# Calculated surface energy and work function of films with (10-10) faces

The table lists the surface energy and work function of 10 films with (10-10) faces. All values were calculated with PBEsol in CP2K.

```
crystal,crystal structure,film,surface energy (J/m²),work function (eV)
HfTa2C3(10-10),P-3m1,11.0 Å,4.19,4.56
ScHf2C3(10-10),P-3m1,8.5 Å,3.93,3.96
Nb2C(10-10),CdI2 type,13.5 Å,3.30,3.22
HfTi2N3(10-10),P-3m1,10.6 Å,2.91,4.11
RhB(10-10),NiAs type,8.7 Å,2.80,4.49
VP(10-10),NiAs type,10.7 Å,1.96,5.00
Pd(10-10),hcp,7.1 Å,1.73,5.37
RhPb(10-10),P6/mmm,6.5 Å,1.20,4.15
Ag(10-10),P6_3/mmc,9.9 Å,1.07,4.55
LiCd(10-10),R-3m,4.3 Å,0.70,3.57
```

No crystal in the table exceeds the work function of Pd(10-10), which is 5.37 eV. None falls below that of Nb2C(10-10), which is 3.22 eV. The work functions and the surface energies of these crystals appear unrelated. Compare RhB(10-10) with Ag(10-10). Their work functions nearly match, 4.49 eV against 4.55 eV. Their surface energies, 2.80 J/m² and 1.07 J/m², are clearly apart.